What follows is a table of 11 palladium-doped crystals together with their substitution energy and distance to the site's neighbours, each value calculated with r2SCAN in the unnamed code.

```
crystal	crystal structure	defect	substitution energy (eV)	mean distance to neighbours (Å)
SrAuSi3	I4mm	Pd-doped, +0.75% biaxial strain in the (001) plane, cell of 45 atoms	-0.8	2.44
AuSn	NiAs type	Pd-doped, cell of 32 atoms	-0.8	2.79
AgPt3	Cu3Au type	Pd-doped, cell of 32 atoms	-0.1	2.81
Ru	fcc	Pd-doped, cell of 27 atoms	0.2	2.72
PtMo3	Pm-3n	Pd-doped, cell of 32 atoms	0.8	2.78
CuSbS2	Pnma	Pd-doped, cell of 32 atoms	1.0	2.39
NbN	WC type	Pd-doped, cell of 36 atoms	4.2	2.39
ZnO	zinc blende	Pd-doped, cell of 32 atoms	4.5	2.15
Hf3N4	I-43d	Pd-doped, cell of 28 atoms	8.2	2.39
CaF2	fluorite	Pd-doped, cell of 24 atoms	9.1	2.35
Ta2O5	Cmmm	Pd-doped, cell of 28 atoms	11.8	1.96
```

As a broad tendency, the crystals with a larger distance to the site's neighbours are the ones with a lower substitution energy, though not in every case. One exception is Pd-doped PtMo3 compared with Pd-doped SrAuSi3. Although the distance to the site's neighbours of Pd-doped PtMo3 is larger, at 2.78 Å against 2.44 Å, its substitution energy of 0.8 eV is higher than the −0.8 eV of Pd-doped SrAuSi3. All defects are treated as neutral, with energies given for atoms exchanged with the pure elements.